## The longitudinal speed of sound, Poisson's ratio and lattice parameter a of crystals of the Cu3Au type

For 8 crystals of the Cu3Au type, the table shows the longitudinal speed of sound, Poisson's ratio and lattice parameter a. These were obtained from PW91 calculations in SIESTA 5.4.2.

```
crystal,longitudinal speed of sound (km/s),Poisson's ratio,a (Å)
Pt3Pb,3.54,0.379,4.15
Zn3Au,4.15,0.368,3.94
AgPt3,3.90,0.367,4.00
ZnPt3,4.08,0.361,3.93
Cu3Pd,4.83,0.360,3.71
ScIn3,3.48,0.334,4.54
LuIn3,3.09,0.324,4.61
TaIr3,5.33,0.244,3.92
```

The lattice parameter a ranges from 3.71 Å for Cu3Pd to 4.61 Å for LuIn3. Crystals with a higher longitudinal speed of sound mostly have a smaller lattice parameter a. There are exceptions. Compare Zn3Au with ZnPt3. The longitudinal speed of sound is higher for Zn3Au (4.15 km/s) than for ZnPt3 (4.08 km/s). Still, the lattice parameter a of Zn3Au is larger, at 3.94 Å against 3.93 Å.